### Calculated volume per atom, density and band gap of crystals that contain lithium

Here are the volume per atom, density and band gap I calculated for 8 crystals that contain lithium, using PBEsol as implemented in ABINIT 10.8.3.

\begin{tabular}{lrrr}
\hline
crystal & volume per atom (Å³) & density (g/cm³) & band gap (eV) \\
\hline
NaLiO (Pnma) & 9.904 & 2.57 & 3.6 \\
LiTaO3 (R-3c) & 10.536 & 7.44 & 3.3 \\
LiC (Immm) & 11.403 & 1.38 & 3.1 \\
SrLi2Ta2O7 (I4/mmm) & 11.704 & 6.80 & 2.2 \\
NaLiTa2O6 (Amm2) & 12.185 & 6.65 & 2.6 \\
LiAg3 (I4/mmm) & 16.041 & 8.55 & 0.0 \\
LiInGe (half-Heusler) & 20.768 & 5.18 & 0.0 \\
LiInTe2 (P3m1) & 31.991 & 4.89 & 0.0 \\
\hline
\end{tabular}

The volume per atom tends to move opposite to the band gap, in the sense that crystals whose band gap is larger mostly have a smaller volume per atom. An example that does not follow the pattern is NaLiTa2O6, whose band gap of 2.6 eV exceeds the 2.2 eV of SrLi2Ta2O7, while the volume per atom of NaLiTa2O6 (12.185 Å³) is larger than that of SrLi2Ta2O7 (11.704 Å³). If you separate out the 4 crystals that contain oxygen, their mean band gap is 2.9 eV, against 0.8 eV for the remaining ones.